### Properties of crystals that contain tin: effective hole mass and band gap

Calculations with rVV10, performed in Quantum ESPRESSO, provide the effective hole mass and band gap of the 12 crystals that contain tin shown below. No calculation is involved in the mean atomic mass, which is obtained from the formula of each crystal.

| crystal | hole mass (mₑ) | mean atomic mass (u) | band gap (eV) |
|---|---|---|---|
| GeSnBi4Te8 (C2/m) | 0.10 | 146.3 | 0.40 |
| Hf3SnS8 (P-3m1) | 0.74 | 75.9 | 0.92 |
| ScGeSnSbSe5 (P3m1) | 0.45 | 83.7 | 0.50 |
| MgSnS2 (P4/nmm) | 1.14 | 51.8 | 0.56 |
| SnPb5O6 (Pm) | 1.75 | 104.2 | 0.85 |
| ZnSn3O4 (P4mm) | 0.92 | 60.7 | 1.23 |
| MgSn3O4 (P4mm) | 1.01 | 55.6 | 1.25 |
| CdSn3O4 (P4mm) | 0.97 | 66.6 | 0.57 |
| GeSn3O4 (P4mm) | 1.70 | 61.6 | 0.70 |
| Ge2Sn2TeSe2S (Pm) | 0.29 | 87.5 | 0.44 |
| Sn2S3 (Pnma) | 0.80 | 66.7 | 0.49 |
| Sn4TeSeS2 (Pm) | 0.62 | 93.2 | 0.52 |

A larger band gap tends to go with a larger effective hole mass, although the relation is not strict. Compared with MgSnS2, Hf3SnS8 has a larger band gap (0.92 eV versus 0.56 eV) but a smaller effective hole mass (0.74 mₑ versus 1.14 mₑ), contrary to the general pattern. The 3 crystals that contain tellurium have a mean effective hole mass of 0.34 mₑ, compared with 1.05 mₑ for the rest.

Such calculations leave open whether all the crystals listed can be made, and some exist only as theoretical structures.